In the following table you will find 7 crystals of three elements together with their maximum zone-centre phonon frequency without LO shift and elastic constant C44. All of these numbers were calculated with PET-OMAD-S in UPET 0.3.1.

| crystal | structure | max. phonon at Γ, no LO shift (cm⁻¹) | C44 (GPa) |
|---|---|---|---|
| Zr2HfN3 | P-6m2 | 635 | 139.29 |
| LuOF | R-3m | 437 | 82.00 |
| BaZrO3 | cubic perovskite | 484 | 80.83 |
| HfGeS | P4/nmm | 294 | 68.13 |
| Hf2SiC | P4/mmm | 452 | 47.44 |
| GaInPt | half-Heusler | 160 | 22.30 |
| K2Na3Cl5 | I4/mmm | 228 | 8.23 |

Of all the crystals here, Zr2HfN3 has the highest elastic constant C44 (139.29 GPa), while K2Na3Cl5 has the lowest (8.23 GPa). As a tendency, the maximum zone-centre phonon frequency without LO shift and the elastic constant C44 rise together in this table. Compare BaZrO3 with LuOF. Although BaZrO3 has the higher maximum zone-centre phonon frequency without LO shift, 484 cm⁻¹ against 437 cm⁻¹, its elastic constant C44 of 80.83 GPa is lower than that of LuOF, 82.00 GPa.